**Table of density of states near the Fermi level and maximum atomic spin moment for films that contain iron**

For 7 films that contain iron I calculated the density of states near the Fermi level and maximum atomic spin moment with r2SCAN+rVV10, using the unnamed plane-wave code. The results are in the table below. The crystal structures were relaxed with PBEsol before these calculations.

| crystal | crystal structure | film | DOS within 0.2 eV of the Fermi level (states/eV per atom) | max. spin moment of an atom (μB) |
|---|---|---|---|---|
| FeMoSi2(100) | P2_1 | 9.3 Å | 0.561 | 2.22 |
| FeNi(110) | P4/mmm | 8.7 Å | 0.725 | 3.16 |
| ThFe2SiC(100) | Cmcm | 7.7 Å | 0.631 | 1.78 |
| LaFeSi(100) | P4/nmm | 6.1 Å | 0.530 | 2.01 |
| GaFe3(111) | Cu3Au type | 4.2 Å | 0.815 | 2.78 |
| FeNi2(110) | I4/mmm | 5.2 Å | 0.940 | 3.21 |
| Fe2O3(0001) | R-3c | 4.4 Å | 0.480 | 3.24 |

I see no clear relation between density of states near the Fermi level and maximum atomic spin moment in this table. Of all entries, Fe2O3(0001) has the largest maximum atomic spin moment, at 3.24 μB, and ThFe2SiC(100) has the smallest, at 1.78 μB.